## Calculated maximum shift of a host atom and defect formation energy of point defects in crystals that contain hafnium

This entry collects 7 point defects in crystals that contain hafnium. For each one, the maximum shift of a host atom and defect formation energy were calculated with PBEsol, and the runs were done in CP2K.

```
crystal       crystal structure                                              defect  max. shift of a host atom (Å)  defect formation energy (eV)
ZrHfSe4                   I-4m2                 Hf-on-Zr antisite, cell of 30 atoms                            0.0                           0.1
ZrHf3O8                   I-42m   Zr-on-Hf antisite (site 1 of 2), cell of 24 atoms                            0.0                           0.5
HfSnTe2S2                  Imma                 Sn-on-Hf antisite, cell of 24 atoms                            0.1                           3.1
Ba2SrHfTi2O9               P3m1                   Sr interstitial, cell of 31 atoms                            1.2                           5.2
Hf3GeO8                      C2           O vacancy (site 2 of 4), cell of 23 atoms                            0.2                           6.3
Hf4C3N                    Pm-3m  Hf vacancy (next to 4 C and 2 N), cell of 31 atoms                            0.1                           7.4
HfTi3O8                    P2/m          Ti vacancy (site 1 of 2), cell of 23 atoms                            0.9                          14.2
```

If you separate out the 4 crystals that contain oxygen, their mean maximum shift of a host atom comes to 0.6 Å. The remaining crystals have a mean of 0.1 Å. By and large, the defect formation energy and the maximum shift of a host atom rise together here: where the defect formation energy is higher, the maximum shift of a host atom is usually larger too. The Hf vacancy in Hf4C3N runs against this trend. Its defect formation energy is higher than that of the Sr interstitial in Ba2SrHfTi2O9 (7.4 eV against 5.2 eV), yet its maximum shift of a host atom is smaller (0.1 Å against 1.2 Å).

These are neutral defects. Any atom added or removed is taken from or given to the pure element.